Values of band gaps for 12 crystals that contain aluminium are given below. They were computed with Quantum ESPRESSO using AM05. The calculations use structures previously relaxed with PBE. The column for mean atomic mass is computed from the formula alone.

```
crystal,mean atomic mass (u),band gap (eV)
Y2ScAlO6 (R3),34.6,4.568
LaYAl2O6 (P-3m1),37.8,3.376
Sc2AlBiO6 (R32),42.2,1.669
LaAlO3 (cubic perovskite),42.8,3.369
Al8CoCuRh2 (Cmmm),45.3,0.000
LuAlFeO4 (R3m),46.0,0.000
LaLuAl2O6 (P-3m1),46.4,3.352
Al3InAs2P2 (Fmm2),50.9,1.269
Al8CoCuPtRh (Cmmm),53.0,0.000
AlInAsP (I2_12_12_1),61.9,1.014
AlWSb (I4mm),110.9,0.000
Al2W2BiSb (Amm2),125.4,0.000
```

Mean atomic mass is almost equal for LuAlFeO4 (46.0 u) and LaLuAl2O6 (46.4 u), whereas band gap is 0.000 eV and 3.352 eV respectively. The data show a general tendency for band gap to fall as mean atomic mass rises. The tendency does not hold for Al3InAs2P2 compared with Al8CoCuRh2. Although Al3InAs2P2 has the higher mean atomic mass (50.9 u, against 45.3 u for Al8CoCuRh2), its band gap of 1.269 eV is larger than the 0.000 eV of Al8CoCuRh2. A further exception is AlInAsP, which has the higher mean atomic mass (61.9 u against 46.0 u for LuAlFeO4), yet its band gap is larger than that of LuAlFeO4 (1.014 eV against 0.000 eV). Crystals that contain lanthanum (3 entries) have a mean band gap of 3.366 eV, the others one of 0.947 eV.